The shear modulus and longitudinal speed of sound of crystals that contain copper

The table below lists the shear modulus and longitudinal speed of sound of 10 crystals that contain copper, which we calculate with PET-OMat-S in UPET 0.3.1.

| crystal | structure | shear modulus (GPa) | longitudinal speed of sound (km/s) |
|---|---|---|---|
| Co3Cu | P-3m1 | 77 | 5.44 |
| LaCu3Pt2 | P6/mmm | 47 | 4.03 |
| CuAu3Sn4 | P-3m1 | 23 | 3.15 |
| Ni2Cu2Ir | R-3m | 88 | 5.10 |
| CoCu2Ag | P2/m | 47 | 4.57 |
| Sc2V2CuPt | P4/mmm | 33 | 4.33 |
| CuPd3 | Cu3Au type | 48 | 4.56 |
| Al3InCu2Au2Te8 | C2 | 19 | 3.47 |
| CoCuPdSn | P3m1 | 12 | 3.66 |
| Cu2AuSn | P4/mmm | 20 | 3.39 |

Co3Cu has the highest longitudinal speed of sound in the table, 5.44 km/s, and CuAu3Sn4 has the lowest, 3.15 km/s. The longitudinal speed of sound and the shear modulus largely go together: a higher longitudinal speed of sound usually comes with a higher shear modulus.

An exception is CoCuPdSn: its longitudinal speed of sound of 3.66 km/s is higher than that of CuAu3Sn4 (3.15 km/s), while its shear modulus of 12 GPa is lower than that of CuAu3Sn4 (23 GPa). The 3 crystals that contain gold have a mean longitudinal speed of sound of 3.34 km/s, the others a mean of 4.53 km/s.